**Change in volume per atom, substitution energy and density of states near the Fermi level for a set of nitrogen-doped crystals**

The change in volume per atom, substitution energy and density of states near the Fermi level given below were computed for 11 nitrogen-doped crystals at the PBEsol level, with VASP used for all runs.

```
crystal    crystal structure                                                              defect  change in volume (%)  substitution energy (eV)  DOS within 0.4 eV of the Fermi level (states/eV per atom)
Si3C                    P3m1                                           N-doped, cell of 36 atoms                 0.107                    -0.296                                                      0.239
IrRuO4                  Cmmm  N-doped, −1.5% biaxial strain in the (100) plane, cell of 24 atoms                 0.082                     1.967                                                      0.481
PtRuO4                  Cmmm                                           N-doped, cell of 24 atoms                 0.063                     2.039                                                      0.525
IrO2                P4_2/mnm                                           N-doped, cell of 24 atoms                 0.027                     1.711                                                      0.446
NbC                   I4/mmm  N-doped, +1.6% biaxial strain in the (001) plane, cell of 32 atoms                -0.008                    -1.356                                                      0.366
SrPd3O4                Pm-3n                                           N-doped, cell of 32 atoms                -0.032                     2.871                                                      0.303
Si3GeC2                I-4m2                                           N-doped, cell of 30 atoms                -0.149                    -0.083                                                      0.218
Nb2InC              P6_3/mmc                                           N-doped, cell of 32 atoms                -0.342                    -0.897                                                      0.451
ZrHfAl4C5                R3m                                           N-doped, cell of 33 atoms                -0.864                    -3.532                                                      0.108
Ag5Pb2O6               P-31m                                           N-doped, cell of 26 atoms                -0.894                     2.916                                                      0.095
Hf4BC3                 Pm-3m                                           N-doped, cell of 32 atoms                -1.075                    -3.828                                                      0.215
```

The smallest change in volume per atom is obtained for N-doped Hf4BC3 (-1.075 %) and the largest change in volume per atom for N-doped Si3C (0.107 %). On the whole, density of states near the Fermi level increases along with change in volume per atom: where the change in volume per atom is larger, the density of states near the Fermi level is usually higher too. A counterexample is given by N-doped Si3C and N-doped Nb2InC. Although N-doped Si3C has the larger change in volume per atom (0.107 % against -0.342 %), a lower density of states near the Fermi level is obtained for it (0.239 states/eV per atom against 0.451 states/eV per atom).

The defect energies refer to neutral defects, with atoms exchanged with the pure elements.